**Point defects in crystals that contain strontium: density of states near the Fermi level and defect formation energy**

The following values of the density of states near the Fermi level and defect formation energy refer to 9 point defects in crystals that contain strontium and were obtained from PBEsol calculations performed with SIESTA 5.4.2.

| crystal | crystal structure | defect | DOS within 0.4 eV of the Fermi level (states/eV per atom) | defect formation energy (eV) |
|---|---|---|---|---|
| Sr2AsH | P4/mmm | H vacancy, cell of 31 atoms | 0.12 | 1.78 |
| SrCuSb | P6_3/mmc | Sb-on-Cu antisite, cell of 24 atoms | 0.16 | 0.99 |
| SrZn13 | Fm-3c | Zn vacancy (12-fold site), cell of 27 atoms | 0.19 | 1.06 |
| SrAl2Si2 | P-3m1 | Sr interstitial, cell of 31 atoms | 0.20 | 1.58 |
| Sr3Zn4Sb4 | Immm | Sb vacancy (6-fold site), cell of 32 atoms | 0.29 | -0.06 |
| SrPd2 | cubic Laves | Pd vacancy, cell of 23 atoms | 0.41 | 0.93 |
| SrAlGa | P-6m2 | Sr vacancy, cell of 23 atoms | 0.56 | 3.53 |
| Sr3AlO | Pm-3m | H interstitial, cell of 41 atoms | 0.62 | -0.78 |
| SrTiSi2 | Pmc2_1 | Sr vacancy, cell of 31 atoms | 0.80 | 2.56 |

Among the crystals listed, the Sr vacancy in SrTiSi2 has the highest density of states near the Fermi level, at 0.80 states/eV per atom, and the H vacancy in Sr2AsH the lowest, at 0.12 states/eV per atom. Comparing the density of states near the Fermi level with the defect formation energy across the table reveals no evident trend.

These are neutral defects. Their energies are referenced to atoms exchanged with the pure elements.